# Table of minimum direct gaps: crystals that contain indium

The following table gives minimum direct gaps for 14 crystals that contain indium. These are calculated values, obtained with ABINIT 10.8.3 at the PBEsol level. The mean atomic mass column comes from the formula alone and involves no calculation.

\begin{tabular}{lrr}
\hline
crystal & mean atomic mass (u) & minimum direct gap (eV) \\
\hline
Sc3InO6 (R-3) & 34.6 & 4.0 \\
ScInO3 (R-3) & 41.6 & 3.4 \\
Sc2GaInO6 (R3) & 37.0 & 3.4 \\
LiInW2O8 (C2/c) & 51.5 & 3.2 \\
ScAlInN3 (P2\_1) & 38.1 & 2.7 \\
ScGa2InO6 (Cm) & 39.5 & 2.4 \\
ScIn3O6 (R3) & 48.5 & 2.2 \\
YGa2InO6 (P-3m1) & 43.9 & 2.2 \\
Al4Ga3InN8 (Cm) & 34.0 & 2.0 \\
YGa2InO6 (R32) & 43.9 & 2.0 \\
Ba2InSbSe5 (Cmc2\_1) & 100.7 & 1.2 \\
GaIn4P5 (Imm2) & 68.4 & 0.7 \\
In3BN4 (R-3m) & 51.4 & 0.5 \\
InTlTe2 (I4/mcm) & 143.6 & 0.4 \\
\hline
\end{tabular}

Of the crystals listed, Sc3InO6 has the largest minimum direct gap (4.0 eV) and InTlTe2 the smallest (0.4 eV). A higher mean atomic mass tends to go with a smaller minimum direct gap, although not in every case.

Compare LiInW2O8 with Al4Ga3InN8: mean atomic mass 51.5 u against 34.0 u, minimum direct gap 3.2 eV against 2.0 eV. Here the higher mean atomic mass comes with a larger minimum direct gap, contrary to the tendency. A similar mean atomic mass does not guarantee a similar minimum direct gap. Sc3InO6 (34.6 u) and Al4Ga3InN8 (34.0 u) have minimum direct gaps of 4.0 eV and 2.0 eV respectively. Splitting the table, the 8 crystals that contain oxygen give a mean minimum direct gap of 2.9 eV and the others 1.2 eV. Calculations of this kind do not show whether all of these crystals can be made, and some exist only on paper.